**Ionisation energy, band gap and electron affinity of films with (010) faces that contain sulfur**

For 6 films with (010) faces that contain sulfur I calculated the ionisation energy, band gap and electron affinity with r2SCAN, running the calculations in VASP. The table lists the results. I took the crystal structures as relaxed with LDA and did not relax them again.

| crystal | crystal structure | film | ionisation energy (eV) | band gap (eV) | electron affinity (eV) |
|---|---|---|---|---|---|
| MgZn2S3(010) | – | 12 Å, S at the surface | 6.23 | 3.291 | 2.9 |
| MgZn2TeS2(010) | – | 12 Å, Te at the surface | 4.71 | 1.698 | 3.0 |
| GeSnS2(010) | Cm | 7.7 Å | 4.75 | 0.946 | 3.8 |
| Sb4Te3S3(010) | C2/m | 8.1 Å | 5.01 | 0.999 | 4.0 |
| Ge5Te4S(010) | Cm | 6.1 Å | 4.76 | 0.520 | 4.2 |
| PdPtSe2S2(010) | P2_1/c | 5.6 Å | 5.24 | 0.306 | 4.9 |

On the whole, a larger electron affinity goes with a smaller band gap in this table. Sb4Te3S3(010) has a larger electron affinity than GeSnS2(010) (4.0 eV against 3.8 eV), yet its band gap is larger (0.999 eV against 0.946 eV). Of all the crystals here, PdPtSe2S2(010) has the largest electron affinity (4.9 eV) and MgZn2S3(010) the smallest electron affinity (2.9 eV).